For 14 sulfur vacancies, maximum gap near the Fermi level and maximum shift of a host atom were calculated with LDA in CP2K. The table sums up what came out.

| crystal | crystal structure | defect | max. gap near the Fermi level (eV) | max. shift of a host atom (Å) |
|---|---|---|---|---|
| Ge2SeS | – | S vacancy, sheet, cell of 31 atoms | 0.549 | 0.42 |
| Sn4Se3S5 | P3m1 | S vacancy (site 1 of 5), cell of 35 atoms | 0.476 | 0.60 |
| CdS | wurtzite | S vacancy, cell of 35 atoms | 1.535 | 0.64 |
| Sn4SeS7 | Cm | S vacancy (site 3 of 7), cell of 23 atoms | 0.312 | 0.62 |
| Cd4SeS3 | P3m1 | S vacancy (site 3 of 3), cell of 31 atoms | 1.021 | 0.76 |
| Sn2SeS3 | P3m1 | S vacancy (site 1 of 3), cell of 23 atoms | 0.203 | 0.61 |
| Cd4Te2SeS | Pmm2 | S vacancy, cell of 31 atoms | 1.030 | 0.77 |
| In2Cu2SeS3 | C2 | S vacancy (site 1 of 2), cell of 31 atoms | 0.320 | 0.60 |
| ZnS | R3m | S vacancy (site 3 of 5), cell of 39 atoms | 1.718 | 0.58 |
| MgZn2S3 | P3m1 | S vacancy (next to 4 Zn), cell of 23 atoms | 1.507 | 0.63 |
| GaInS2 | P-6m2 | S vacancy (next to 3 In), cell of 31 atoms | 0.539 | 0.23 |
| SnS2 | P6_3mc | S vacancy (site 1 of 2), cell of 23 atoms | 0.222 | 0.61 |
| BiSCl | Pnma | S vacancy, cell of 23 atoms | 1.442 | 0.49 |
| ZnCd3S4 | Cm | S vacancy (site 1 of 4), cell of 31 atoms | 1.195 | 0.68 |

There is no obvious pattern connecting maximum shift of a host atom with maximum gap near the Fermi level in the table. For maximum gap near the Fermi level, the mean is 0.303 eV across the 4 crystals that contain tin and 1.086 eV across the others.